For 9 crystals that contain zirconium, density and mean nearest-neighbour distance were calculated with PBE+U in VASP and are tabulated below. Unlike the other columns, the mean atomic mass is fixed by the formula alone.

| crystal | structure | mean atomic mass (u) | density (g/cm³) | mean nearest-neighbour distance (Å) |
|---|---|---|---|---|
| SrZr2SnO6 | P4/mmm | 48 | 5.536 | 2.2565 |
| ZrFeO3 | R3c | 39 | 5.358 | 2.0662 |
| Ba2ZrTiO6 | Fm-3m | 51 | 5.976 | 2.2119 |
| ZrSnO3 | cubic perovskite | 52 | 5.895 | 2.2592 |
| BaZrAl2O6 | R32 | 38 | 5.651 | 2.0111 |
| ZrTiPb2O6 | Fm-3m | 65 | 7.924 | 2.1809 |
| PbZrO3 | cubic perovskite | 69 | 7.838 | 2.2668 |
| Zr2TiSi3O12 | P2 | 28 | 2.824 | 1.7025 |
| Zr2TiSiO8 | I-4m2 | 32 | 4.463 | 1.8074 |

Where the mean atomic mass is higher, the mean nearest-neighbour distance is usually larger too. The trend does not hold for ZrTiPb2O6 and SrZr2SnO6: with a higher mean atomic mass (65 u against 48 u), ZrTiPb2O6 has a smaller mean nearest-neighbour distance (2.1809 Å against 2.2565 Å). Extremes of mean nearest-neighbour distance: PbZrO3 at 2.2668 Å and Zr2TiSi3O12 at 1.7025 Å.